## Calculated maximum shift of a host atom and outward shift of the neighbours of point defects in crystals that contain tellurium

Listed here are 13 point defects in crystals that contain tellurium together with their maximum shift of a host atom and outward shift of the neighbours, each obtained from a bond-order calculation in LAMMPS.

```
crystal    crystal structure                                             defect  max. shift of a host atom (Å)  mean outward shift of neighbours (Å)
ZnCd3Te4                Amm2                       Zn vacancy, cell of 31 atoms                            0.2                                  0.15
Cd6TeSe5                P3m1  Te-on-Se antisite (site 5 of 5), cell of 36 atoms                            0.2                                  0.13
ZnTe             zinc blende                       Zn vacancy, cell of 31 atoms                            0.2                                 -0.17
ZnCdTe2                   Cm         Zn vacancy (site 1 of 2), cell of 31 atoms                            0.2                                 -0.10
Cd3Te2Se                  Pm  Te-on-Se antisite (site 2 of 2), cell of 24 atoms                            0.2                                  0.12
Cd5Te3Se2                 Cm  Se-on-Te antisite (site 2 of 3), cell of 30 atoms                            0.2                                 -0.14
ZnCd5Te6                P31m  Zn-on-Cd antisite (site 2 of 2), cell of 36 atoms                            0.1                                 -0.14
Zn4CdTe5                 R3m  Cd-on-Zn antisite (site 3 of 4), cell of 30 atoms                            0.1                                  0.14
Cd2TeSe                  R3m                Se-on-Te antisite, cell of 28 atoms                            0.1                                 -0.14
Zn2CdTe3                P3m1                Zn-on-Cd antisite, cell of 24 atoms                            0.1                                 -0.12
Zn3CdTe4                P3m1         Zn vacancy (site 2 of 3), cell of 31 atoms                            0.1                                  0.11
Cd8Te3Se5                 Cm         Cd vacancy (site 7 of 8), cell of 31 atoms                            0.1                                  0.08
CdTe                wurtzite                       Cd vacancy, cell of 35 atoms                            0.1                                  0.06
```

In this table, the maximum shift of a host atom and the outward shift of the neighbours show no clear relation to each other. Of all entries, the Zn vacancy in ZnTe has the smallest outward shift of the neighbours at -0.17 Å, and the Zn vacancy in ZnCd3Te4 the largest at 0.15 Å.